### Minimum optical phonon frequency and formation energy of crystals that contain tin

This page collects the calculated minimum optical phonon frequency and formation energy of 17 crystals that contain tin, obtained with LDA in CP2K.

| crystal | structure | min. optical phonon at Γ (cm⁻¹) | formation energy (eV/atom) |
|---|---|---|---|
| Cs2GeSnCl6 | P4/mmm | -113.0 | -1.5738 |
| SnPb2TeS2 | Immm | -49.7 | -0.4481 |
| GeSn2C2 | Imm2 | -34.7 | 0.7880 |
| AgSn4 | P-6m2 | -30.4 | 0.1342 |
| ZnSnTe2 | P-4m2 | 26.8 | -0.0753 |
| Si4GeSn3 | Cm | 33.5 | 0.1688 |
| ZnSnSe2 | R3m | 37.7 | -0.3777 |
| SnSb2Te2Se2 | R3m | 40.1 | -0.2093 |
| Si3Ge3Sn2 | P3m1 | 41.6 | 0.1086 |
| SiSnS4 | P-4m2 | 47.1 | -0.5030 |
| Ge2SnTe2Se | P3m1 | 54.5 | -0.1515 |
| GeSnSeS | R3m | 70.5 | -0.3464 |
| GeSnTeSe | R3m | 73.0 | -0.2203 |
| Ca6SnBiN2 | Fm-3m | 82.6 | -1.1243 |
| Si5Sn2C | Cmm2 | 82.6 | 0.3574 |
| ZnSnP2 | I-42d | 83.0 | -0.1923 |
| Cu2AgSn | P-6m2 | 89.4 | 0.2069 |

There is no clear link between minimum optical phonon frequency and formation energy here. Of all entries, GeSn2C2 has the highest formation energy (0.7880 eV/atom) and Cs2GeSnCl6 the lowest formation energy (-1.5738 eV/atom). In this table a negative frequency denotes an imaginary mode. Its presence means the structure is unstable as given.